Using SevenNet 0.13.0 at the SevenNet-0+D3(BJ) level, we calculated the density, formation energy and mean nearest-neighbour distance of 11 crystals that contain niobium. The table summarizes the results.

```
crystal,structure,density (g/cm³),formation energy (eV/atom),mean nearest-neighbour distance (Å)
K2TaNbO6,Fm-3m,5.7,-2.65,2.173
Ba2SrZr2Nb2O12,R-3m,5.5,-3.07,2.170
YNbO4,P-4m2,6.0,-2.97,2.159
ScNbO4,P-4m2,5.3,-2.97,2.048
YNbO4,P2_1/c,5.1,-3.07,2.031
NbNO,P2_1/c,6.2,-1.73,2.023
NbCuO3,R-3c,6.0,-1.83,1.985
NbInO4,Imm2,3.6,-2.07,1.945
Li2TaNbO6,R3,6.0,-2.67,1.938
TaNbO5,P1,6.4,-2.65,1.934
Nb2O5,Pmmn,4.4,-2.53,1.880
```

Among these crystals, the density of TaNbO5 is highest, at 6.4 g/cm³. That of NbInO4 is lowest, at 3.6 g/cm³. The density varies without a discernible dependence on the formation energy. The mean density is 6.0 g/cm³ among the 3 crystals that contain tantalum and 5.3 g/cm³ among the others.